## Maximum shift of a host atom and defect formation energy across point defects in crystals that contain indium

In this section we look at 12 point defects in crystals that contain indium, whose maximum shift of a host atom and defect formation energy were calculated with SevenNet-0+D3(BJ) in SevenNet 0.13.0 and are given in the table below.

\begin{tabular}{lrrrr}
\hline
crystal & crystal structure & defect & max. shift of a host atom (Å) & defect formation energy (eV) \\
\hline
AlInP2 & P-4m2 & P interstitial, cell of 33 atoms & 1.13 & 2.1 \\
Al2GaIn2N5 & R3m & In-on-Al antisite (site 1 of 2), cell of 30 atoms & 0.22 & 2.7 \\
GaInN2 & Pmc2\_1 & In vacancy, cell of 31 atoms & 0.27 & 6.2 \\
Al2GaInN4 & Cm & Ga interstitial, cell of 33 atoms & 1.39 & 5.4 \\
GaIn2N3 & P3m1 & H interstitial, cell of 37 atoms & 0.59 & 0.2 \\
Ga3InSe3S & P3m1 & S-on-Se antisite (site 1 of 3), cell of 32 atoms & 0.03 & -0.2 \\
YSc2InO6 & R3 & Sc interstitial, cell of 41 atoms & 1.77 & 0.0 \\
Ga2In2SeS3 & P3m1 & Ga vacancy (site 1 of 2), +1.5\% biaxial strain in the (0001) plane, cell of 31 atoms & 1.26 & 2.4 \\
AlInO3 & R32 & In vacancy, cell of 39 atoms & 0.48 & 7.1 \\
AlGa2InO6 & R3 & In-on-Al antisite, cell of 40 atoms & 0.23 & 4.1 \\
Sc2InN3 & I4/mmm & O interstitial, cell of 31 atoms & 0.33 & 0.8 \\
Ga2In2TeSe3 & R3m & Ga interstitial, cell of 33 atoms & 0.42 & 0.4 \\
\hline
\end{tabular}

In the table, the Sc interstitial in YSc2InO6 has the largest maximum shift of a host atom and the S-on-Se antisite in Ga3InSe3S the smallest, with values of 1.77 Å and 0.03 Å respectively. In this table, the defect formation energy and the maximum shift of a host atom show no clear relation to each other.